A table of electron affinity and band gap for films that contain tellurium

What we had here were 9 films that contain tellurium, and for each of them we calculated the electron affinity and band gap with PBEsol, using GPAW.

```
crystal           crystal structure    film  electron affinity (eV)  band gap (eV)
Ag6TeO6(11-20)                  R-3  10.3 Å                     4.9            0.3
SiTe2(110)                    I-42d  11.1 Å                     4.5            1.0
GaAuTeSe(11-20)                 R3m   8.6 Å                     4.3            0.9
Ge4SnTe3Se2(010)                 Cm   8.2 Å                     4.1            0.5
HgZnTe2(11-20)                  R3m   6.7 Å                     4.0            1.1
Hg2TeS(11-20)                  P3m1   4.4 Å                     3.8            1.6
GaAgTe2(110)                  I-42d   4.4 Å                     3.8            1.8
MgCdTe2(11-20)                 P3m1  11.4 Å                     3.7            1.9
K4TeSe(11-20)                  R-3m   5.6 Å                     1.7            1.9
```

There was a rough trend the other way round: a larger band gap tended to come with a smaller electron affinity. One exception was SiTe2(110) against Ge4SnTe3Se2(010). SiTe2(110) had the larger band gap (1.0 eV against 0.5 eV), yet its electron affinity was larger, 4.5 eV against 4.1 eV. Looking down the electron affinity column, Ag6TeO6(11-20) came out on top with 4.9 eV, while K4TeSe(11-20) was at the other end with 1.7 eV.